We calculate the surface energy, maximum atomic spin moment and work function of 11 films that contain sulfur with PBE in Quantum ESPRESSO, and the table below gives the results.

| crystal | crystal structure | film | surface energy (J/m²) | max. spin moment of an atom (μB) | work function (eV) |
|---|---|---|---|---|---|
| MoSO(110) | half-Heusler | 9.8 Å | 0.02 | 0.81 | 4.5 |
| Cr3S4(001) | C2/m | 5.4 Å | 1.01 | 2.19 | 5.3 |
| YFeAsS(100) | P4/nmm | 6.7 Å | 0.48 | 2.19 | 4.7 |
| TiFeS2(10-10) | P-3m1 | 5.8 Å | 0.57 | 2.54 | 4.5 |
| NaCrSeS(11-20) | R3m | 3.7 Å | 0.43 | 2.65 | 4.0 |
| Ti2FeS4(001) | C2/m | 15.8 Å | 0.35 | 2.68 | 4.5 |
| KMnS2(001) | C2/c | 7.3 Å | 0.53 | 2.71 | 4.5 |
| MnS2(001) | Pa-3 | 5.5 Å | 0.52 | 2.75 | 4.6 |
| CrAgS2(11-20) | R3m | 5.3 Å | 0.62 | 2.76 | 5.1 |
| LiCrSeS(11-20) | R3m | 5.4 Å | 0.82 | 2.82 | 4.6 |
| Mn2TeS(11-20) | R3m | 6.3 Å | 0.31 | 4.07 | 5.0 |

Of all entries, Mn2TeS(11-20) shows the largest maximum atomic spin moment (4.07 μB) and MoSO(110) the smallest maximum atomic spin moment (0.81 μB). For these crystals, the maximum atomic spin moment tells us little about the work function: the two show no clear relation. For the remaining crystals the mean maximum atomic spin moment is 2.33 μB, while for the 3 that contain manganese it is 3.18 μB.